Crystals that contain platinum compared by densities of states near the Fermi level

Using VASP 6.6.1 at the r2SCAN+rVV10 level, we computed the densities of states near the Fermi level of 8 crystals that contain platinum. The table collects these results. We did not relax the structures again, since they had already been relaxed with rVV10. The mean atomic mass in the table is not a result of the calculations. It follows from the formula alone.

```
crystal	structure	mean atomic mass (u)	DOS within 0.2 eV of the Fermi level (states/eV per atom)
VPt2S6	C2/m	70.38	0.471
NbPt2S6	C2/m	75.05	0.564
Pt2MoS6	C2/m	75.39	0.168
TaPt2S6	C2/m	84.83	0.572
NbPtSe4	P2/m	100.64	0.603
PtMoSe4	P2/m	101.15	0.593
PtWSe4	P2/m	115.80	0.515
PtSe2	CdI2 type	117.67	0.173
```

No crystal in the table exceeds NbPtSe4 in density of states near the Fermi level (0.603 states/eV per atom), and none falls below Pt2MoS6 (0.168 states/eV per atom). Knowing the density of states near the Fermi level of a crystal here tells us little about its mean atomic mass.